### Results for copper-doped crystals that contain nickel: change in volume per atom, distance to the site's neighbours and substitution energy

For 8 copper-doped crystals that contain nickel, I calculated the change in volume per atom, distance to the site's neighbours and substitution energy with PBE as implemented in the unnamed code. The results are collected in the following table.

| crystal | crystal structure | defect | change in volume (%) | mean distance to neighbours (Å) | substitution energy (eV) |
|---|---|---|---|---|---|
| Ti3Ni4 | R-3 | Cu-doped, cell of 28 atoms | 0.5 | 2.6856 | 0.653 |
| NiPdPt2Si4 | Pm | Cu-doped, cell of 32 atoms | 0.7 | 2.6274 | 1.143 |
| FeNi | Cmmm | Cu-doped, cell of 36 atoms | 0.0 | 2.5299 | 0.250 |
| Ni2B | I4/mcm | Cu-doped, cell of 24 atoms | 0.6 | 2.4890 | 0.575 |
| Co2Ni2Si7Ge | Fmm2 | Cu-doped, cell of 24 atoms | 0.1 | 2.4494 | 1.043 |
| Co3Ni2Si10 | C2/m | Cu-doped, cell of 30 atoms | 0.9 | 2.3956 | 1.577 |
| Mn3Ni3AsP2 | P-6 | Cu-doped, cell of 27 atoms | 0.5 | 2.3446 | 1.126 |
| Ti2MnNiO6 | R3 | Cu-doped, cell of 40 atoms | -0.1 | 2.2143 | 0.348 |

There is a general tendency for the substitution energy to be higher when the change in volume per atom is larger. The tendency does not hold for Cu-doped Ni2B and Cu-doped Co2Ni2Si7Ge. The change in volume per atom of Cu-doped Ni2B is larger (0.6 %, against 0.1 % for Cu-doped Co2Ni2Si7Ge). Its substitution energy is lower (0.575 eV, against 1.043 eV). Separating the 3 crystals that contain silicon from the rest gives mean substitution energies of 1.254 eV and 0.590 eV, respectively. Of the crystals in the table, Cu-doped Co3Ni2Si10 has the highest substitution energy (1.577 eV) and Cu-doped FeNi the lowest (0.250 eV).